Calculated electron affinity, ionisation energy and band gap for films that contain germanium

Below are electron affinity, ionisation energy and band gap of 7 films that contain germanium. All values come from MS2 calculations in GPAW. The underlying structures come from a prior relaxation with PBE.

| crystal | crystal structure | film | electron affinity (eV) | ionisation energy (eV) | band gap (eV) |
|---|---|---|---|---|---|
| Cs2GeF6(110) | Fm-3m | 13.0 Å | 1.89 | 8.2 | 6.329 |
| TiGe2O6(001) | C2 | 17.6 Å | 4.04 | 8.3 | 4.281 |
| GeO2(001) | P4_2/mnm | 7.3 Å | 6.61 | 7.3 | 0.738 |
| Ge4Cl(0001) | – | 13 Å, H-capped, Cl at the surface | 5.75 | 6.1 | 0.376 |
| NaAlGe(100) | P4/nmm | 4.2 Å | 2.87 | 3.2 | 0.375 |
| Ge4Br(0001) | – | 13 Å, H-capped, Br at the surface | 5.31 | 5.7 | 0.355 |
| Ge4F(0001) | – | 13 Å, H-capped, F at the surface | 6.78 | 7.1 | 0.347 |

- The band gap is largest for Cs2GeF6(110), at 6.329 eV, and smallest for Ge4F(0001), at 0.347 eV.
- In most cases, the band gap increases as the ionisation energy does.
- Against this tendency, Ge4F(0001) has a higher ionisation energy than NaAlGe(100) (7.1 eV against 3.2 eV) and still a smaller band gap (0.347 eV against 0.375 eV).